Point defects in crystals that contain aluminium: distance to the site's neighbours, change in volume per atom and substitution energy

This exercise uses 14 point defects in crystals that contain aluminium. Their distance to the site's neighbours, change in volume per atom and substitution energy come from calculations with PBE in VASP.

\begin{tabular}{lrrrrr}
\hline
crystal & crystal structure & defect & mean distance to neighbours (Å) & change in volume (\%) & substitution energy (eV) \\
\hline
TiAlGa & I-4m2 & Ni-doped, cell of 24 atoms & 2.76 & -1.619 & -0.254 \\
AlIn5Sb4As2 & P3m1 & S-doped, cell of 48 atoms & 2.74 & -0.765 & -0.383 \\
Al3Rh & P4/mmm & Zn-doped, cell of 32 atoms & 2.71 & -0.033 & 1.839 \\
NbAlFe2 & Heusler & Ta-doped, cell of 32 atoms & 2.56 & -0.007 & -0.212 \\
AlIn2As3 & I-4m2 & Ga-doped, cell of 30 atoms & 2.53 & 0.216 & 0.307 \\
ZnAl2 & P-3m1 & Mg-doped, −3\% biaxial strain in the (0001) plane, cell of 27 atoms & 2.84 & 0.680 & -0.030 \\
Al6CoAg3 & P3m1 & Cd-doped, cell of 30 atoms & 2.59 & 1.241 & 0.314 \\
AlNi & R-3m & Cd-doped, cell of 32 atoms & 2.70 & 1.764 & 1.606 \\
Al2PN & P3m1 & Hg-doped, cell of 36 atoms & 2.48 & 1.819 & 2.013 \\
Al2In3P5 & R3m & Sb-doped, cell of 30 atoms & 2.71 & 2.315 & 1.066 \\
Al2SbAs & P-4m2 & Pb-doped, cell of 32 atoms & 2.88 & 2.471 & 1.448 \\
ScTa2AlO8 & Imm2 & P-doped, cell of 36 atoms & 2.41 & 3.034 & 8.377 \\
AlN & wurtzite & Si-doped, cell of 36 atoms & 2.27 & 4.943 & 8.150 \\
AlBO3 & R-3c & Hg-doped, cell of 40 atoms & 2.24 & 5.795 & 9.203 \\
\hline
\end{tabular}

Sort the crystals by substitution energy. The distance to the site's neighbours then mostly falls. So a higher substitution energy tends to mean a smaller distance to the site's neighbours. Pb-doped Al2SbAs has a higher substitution energy than Ta-doped NbAlFe2 (1.448 eV against −0.212 eV). Yet its distance to the site's neighbours is larger: 2.88 Å against 2.56 Å.

We treat neutral defects only. Atoms are exchanged with the pure elements, and the energies are given on that basis.